### Worked example: Poisson's ratio and longitudinal speed of sound of crystals that contain barium

For 14 crystals that contain barium, the Poisson's ratio and longitudinal speed of sound are given in the following table. The values were obtained from calculations with SevenNet-l3i5+D3(BJ) in SevenNet.

| crystal | Poisson's ratio | longitudinal speed of sound (km/s) |
|---|---|---|
| BaSrZrTiO6 (F-43m) | 0.27 | 7.1 |
| Ba2SrZr3O9 (P4/mmm) | 0.26 | 6.9 |
| BaSrZr2O6 (Pmm2) | 0.28 | 6.7 |
| BaCaSn2O6 (P4/mmm) | 0.26 | 6.5 |
| BaZrO3 (I4/mcm) | 0.30 | 6.3 |
| Ba2Zr2Ti3O12 (R-3) | 0.29 | 6.0 |
| Ba2SnPbO6 (Fm-3m) | 0.26 | 5.6 |
| Ba2ZrPbO6 (I4/m) | 0.34 | 5.3 |
| BaSrSO (R3m) | 0.27 | 4.6 |
| BaSr3Cl4F4 (I4mm) | 0.31 | 4.4 |
| BaGaBCl2O3 (P6_3/m) | 0.31 | 4.1 |
| Ba3SrCl4F4 (I4mm) | 0.32 | 3.9 |
| Ba2Hf7Se16 (R-3) | 0.32 | 3.6 |
| BaHgAsF (P4/nmm) | 0.33 | 3.1 |

In general, the Poisson's ratio tends to be lower where the longitudinal speed of sound is higher. This is a tendency, not a strict rule. Not all crystals follow the trend, as BaSrZr2O6 and Ba2SnPbO6 show. The longitudinal speed of sound is higher for BaSrZr2O6 (6.7 km/s versus 5.6 km/s), but the Poisson's ratio of BaSrZr2O6, 0.28, is higher than that of Ba2SnPbO6, 0.26. If only the 10 crystals that contain oxygen are considered, a mean longitudinal speed of sound of 5.9 km/s is obtained, compared with 3.8 km/s for the remaining crystals.